The table collects calculated density of states near the Fermi level and work function for 7 films with (100) faces. The method was LDA, and the program CP2K. Before these calculations, the structures were relaxed with PBE.

| crystal | crystal structure | film | DOS within 0.2 eV of the Fermi level (states/eV per atom) | work function (eV) |
|---|---|---|---|---|
| ZrTiSi2(100) | Pmn2_1 | 7.5 Å | 0.61 | 3.980 |
| LaGa2Ni(100) | Cmmm | 10.7 Å | 0.91 | 4.004 |
| Ti4CN(100) | C2/m | 4.5 Å | 0.62 | 4.103 |
| VNi2(100) | Immm | 6.3 Å | 1.24 | 4.584 |
| Fe2SiGe(100) | P2_1 | 4.6 Å | 0.71 | 4.638 |
| Ga3Co(100) | P4_2/mnm | 15.7 Å | 0.52 | 4.669 |
| CoNiSiGe(100) | P2_1 | 4.6 Å | 0.65 | 4.868 |

Of all the crystals listed, VNi2(100) has the highest density of states near the Fermi level (1.24 states/eV per atom) and Ga3Co(100) the lowest (0.52 states/eV per atom). Knowing the work function of a crystal in this table tells us little about its density of states near the Fermi level. Among the crystals listed, 3 contain nickel. Their density of states near the Fermi level averages 0.93 states/eV per atom, compared with 0.61 states/eV per atom for the others. Compare ZrTiSi2(100) and LaGa2Ni(100). Their work function is almost equal, at 3.980 eV and 4.004 eV, whereas the density of states near the Fermi level is 0.61 states/eV per atom for the one and 0.91 states/eV per atom for the other.